### In-plane Young's modulus, mean nearest-neighbour distance and ionisation energy of sheets that contain carbon, calculated values

We report the in-plane Young's modulus, mean nearest-neighbour distance and ionisation energy of 7 sheets that contain carbon. Each value was calculated with PBE, as implemented in GPAW 26.7.0.

```
crystal	in-plane Young's modulus (N/m)	mean nearest-neighbour distance (Å)	ionisation energy (eV)
SiGe3C4	146	1.83	4.891
GeC	142	1.88	4.845
Si3GeC4	156	1.80	4.987
SiC	161	1.79	5.038
Si7C	84	2.03	4.705
GeSiC2	151	1.81	4.938
Si5C3	123	1.87	4.850
```

Sorted by ionisation energy, the crystals appear in exactly the reverse order of that by mean nearest-neighbour distance. Of the crystals in the table, SiC has the highest ionisation energy (5.038 eV) and Si7C the lowest ionisation energy (4.705 eV).